## The formation energy, volume per atom and density of states near the Fermi level of crystals that contain tantalum

For 8 crystals that contain tantalum, the formation energy, volume per atom and density of states near the Fermi level were calculated with PBEsol, using VASP. The results are collected in the table that follows. The column for mean atomic mass stands apart from the others, since it is obtained from the formula alone.

```json
[
  {"crystal": "Mg2TaFeO6 (Fm-3m)", "formation energy (eV/atom)": -2.0596, "mean atomic mass (u)": 38.14, "volume per atom (Å³)": 10.8, "DOS within 0.2 eV of the Fermi level (states/eV per atom)": 0.328},
  {"crystal": "ZrTaCN (R-3m)", "formation energy (eV/atom)": -1.2173, "mean atomic mass (u)": 74.55, "volume per atom (Å³)": 11.5, "DOS within 0.2 eV of the Fermi level (states/eV per atom)": 0.284},
  {"crystal": "Ti2TaC2N (I4mm)", "formation energy (eV/atom)": -1.1944, "mean atomic mass (u)": 52.45, "volume per atom (Å³)": 10.1, "DOS within 0.2 eV of the Fermi level (states/eV per atom)": 0.341},
  {"crystal": "Ta3Nb3CN2 (P3m1)", "formation energy (eV/atom)": -0.8579, "mean atomic mass (u)": 95.73, "volume per atom (Å³)": 13.4, "DOS within 0.2 eV of the Fermi level (states/eV per atom)": 0.377},
  {"crystal": "TaCrMo2P4 (Pmm2)", "formation energy (eV/atom)": -0.7426, "mean atomic mass (u)": 68.59, "volume per atom (Å³)": 14.0, "DOS within 0.2 eV of the Fermi level (states/eV per atom)": 0.477},
  {"crystal": "TaNbV2Si4 (Pmm2)", "formation energy (eV/atom)": -0.3755, "mean atomic mass (u)": 61.01, "volume per atom (Å³)": 14.3, "DOS within 0.2 eV of the Fermi level (states/eV per atom)": 0.417},
  {"crystal": "TaAlSiC (R3m)", "formation energy (eV/atom)": -0.2357, "mean atomic mass (u)": 62.01, "volume per atom (Å³)": 13.0, "DOS within 0.2 eV of the Fermi level (states/eV per atom)": 0.260},
  {"crystal": "TiTa6 (R-3)", "formation energy (eV/atom)": 0.0274, "mean atomic mass (u)": 161.94, "volume per atom (Å³)": 17.5, "DOS within 0.2 eV of the Fermi level (states/eV per atom)": 1.516}
]
```

Read row by row, the table suggests that the density of states near the Fermi level mostly follows the volume per atom upward. One departure from the rule concerns TaAlSiC and Ti2TaC2N. Although TaAlSiC has the larger volume per atom (13.0 Å³, compared with 10.1 Å³), its density of states near the Fermi level of 0.260 states/eV per atom is lower than the 0.341 states/eV per atom of Ti2TaC2N. The highest density of states near the Fermi level in the table belongs to TiTa6 (1.516 states/eV per atom), the lowest to TaAlSiC (0.260 states/eV per atom).